**Comparison of crystals of space group P4mm that contain nitrogen by calculated formation energy, mean nearest-neighbour distance and density**

The table reports formation energy, mean nearest-neighbour distance and density for 9 crystals of space group P4mm that contain nitrogen. These values were not measured but calculated, with PET-OMat-S in UPET 0.3.1. The mean atomic mass listed in the table is obtained from the formula alone, not from the calculations.

| crystal | formation energy (eV/atom) | mean nearest-neighbour distance (Å) | density (g/cm³) | mean atomic mass (u) |
|---|---|---|---|---|
| Sr2GaPN4 | -0.4997 | 2.0217 | 5.1 | 41.50 |
| Mn3Co3Ni2N2 | -0.1056 | 2.0232 | 7.5 | 48.70 |
| TaCr2WN2 | -0.4736 | 2.0819 | 12.5 | 82.80 |
| Hf2TiVN4 | -1.5899 | 2.0869 | 10.0 | 63.98 |
| Hf2MoSiN4 | -0.9099 | 2.0986 | 10.2 | 67.13 |
| Sr2NbGaN4 | -0.7899 | 2.1082 | 5.3 | 49.24 |
| Ti3Ta3C4N2 | -1.0182 | 2.1680 | 9.9 | 63.54 |
| Ta3Mo3N4 | -0.7615 | 2.1722 | 12.5 | 88.67 |
| Hf2TaWN2 | -0.4838 | 2.2477 | 14.6 | 124.96 |

The mean nearest-neighbour distance is largest for Hf2TaWN2 (2.2477 Å) and smallest for Sr2GaPN4 (2.0217 Å). Crystals with a larger mean nearest-neighbour distance tend to have a higher mean atomic mass as well. An exception to this tendency is provided by Sr2NbGaN4 and TaCr2WN2: Sr2NbGaN4 has the larger mean nearest-neighbour distance of the two (2.1082 Å against 2.0819 Å), yet its mean atomic mass (49.24 u) is lower than that of TaCr2WN2 (82.80 u).

These calculations leave open whether every crystal listed can actually be prepared. Some of them exist only on paper.